Below are calculated values of mean nearest-neighbour distance and density for 13 crystals that contain aluminium. The calculations used LDA in SIESTA. The mean atomic mass is given for reference. It follows from the formula alone.

```
crystal      structure  mean atomic mass (u)  mean nearest-neighbour distance (Å)  density (g/cm³)
TaCrAl10          P312                 41.90                                 2.69             4.71
NaAlO2            R-3m                 20.49                                 2.02             3.73
YAl5N6             R32                 25.65                                 1.92             3.98
AlGa2InP4           Cm                 50.64                                 2.37             3.96
Al6CoCu4Ru        P2/m                 48.01                                 2.45             6.06
TiCrAlC          P-3m1                 34.71                                 2.16             4.85
Al3Ir         P6_3/mmc                 68.29                                 2.49             7.56
Ti5AlI2         I4/mmm                 65.01                                 2.78             5.19
Al6CoCu4Rh        P2/m                 48.16                                 2.45             6.12
Al2GaIn4As7        R3m                 79.10                                 2.52             5.14
TiAl3Pt           P3m1                 64.78                                 2.56             6.43
GaAlSb2          P-4m2                 85.06                                 2.64             4.96
AlInSbAs           R3m                 84.62                                 2.55             4.98
```

- The mean nearest-neighbour distance ranges from 1.92 Å for YAl5N6 to 2.78 Å for Ti5AlI2.
- The mean atomic mass and the mean nearest-neighbour distance tend to rise together. Some crystals do not follow this.
- Al3Ir has a higher mean atomic mass than TaCrAl10, at 68.29 u against 41.90 u. Yet its mean nearest-neighbour distance is smaller, at 2.49 Å against 2.69 Å.